## Band gaps of crystals that contain barium

The table lists the band gaps of 6 crystals that contain barium, calculated with PBE+D3 in PySCF 2.15.1. The crystal structures come from an earlier relaxation with PBEsol. The formula alone fixes the mean atomic mass, so this column does not depend on the calculations.

| crystal | structure | mean atomic mass (u) | band gap (eV) |
|---|---|---|---|
| BaH2 | fluorite | 46.4 | 1.2 |
| BaS | rock salt | 84.7 | 2.2 |
| BaTe | rock salt | 132.5 | 1.4 |
| BaSeS3 | P2_1/m | 62.5 | 0.8 |
| BaH2 | Pnma | 46.4 | 2.8 |
| BaH2 | P6_3/mmc | 46.4 | 1.7 |

The band gap ranges from 0.8 eV for BaSeS3 to 2.8 eV for BaH2 (Pnma). We find no clear pattern between the mean atomic mass and the band gap in these crystals.